## Table of formation energy and volume per atom for crystals of space group I4/mmm

The formation energy and volume per atom given here for 7 crystals of space group I4/mmm were calculated, with PBE as the method and VASP as the code. The column with the mean atomic mass needs no calculation, since the formula fixes it.

```
crystal       mean atomic mass (u)  formation energy (eV/atom)  volume per atom (Å³)
PrCr4Al8                      43.4                       -0.19                  15.9
Tb2Hf2Co4Ge7                  94.6                       -0.55                  16.1
Er2MnGa10                     83.6                       -0.26                  19.2
LaPd2As2                     100.3                       -0.91                  19.9
Lu2Sc2As3P                    86.9                       -1.42                  21.5
SrMg2Sn2S5                    53.4                       -1.09                  23.2
GeBi4                        181.7                        0.19                  29.6
```

Sorting by the formation energy does not put the volume per atom in any recognisable order here. The highest formation energy belongs to GeBi4, at 0.19 eV/atom. The lowest belongs to Lu2Sc2As3P, at -1.42 eV/atom.